We have now calculated the minimum direct gaps for 7 crystals that contain carbon, using LDA (VWN) in FLEUR MaX-R8.1, and the results are collected in the table. For the geometry, we relied on structures relaxed earlier with PBE. We did not calculate the mean atomic mass. It is simply worked out from the formula.

| crystal | minimum direct gap (eV) | mean atomic mass (u) |
|---|---|---|
| ZrSi5C6 (P3m1) | 0.877 | 25 |
| HfSi5C6 (P3m1) | 1.119 | 33 |
| HfSiC2 (R3m) | 1.196 | 58 |
| TiSiC2 (R3m) | 1.309 | 25 |
| TiSi5C6 (P3m1) | 1.316 | 22 |
| Si5GeSnC5 (R3) | 2.106 | 33 |
| GeC (zinc blende) | 3.192 | 42 |

We see no clear relation between the minimum direct gap and the mean atomic mass in this table. The minimum direct gap is largest for GeC and smallest for ZrSi5C6, with values of 3.192 eV and 0.877 eV.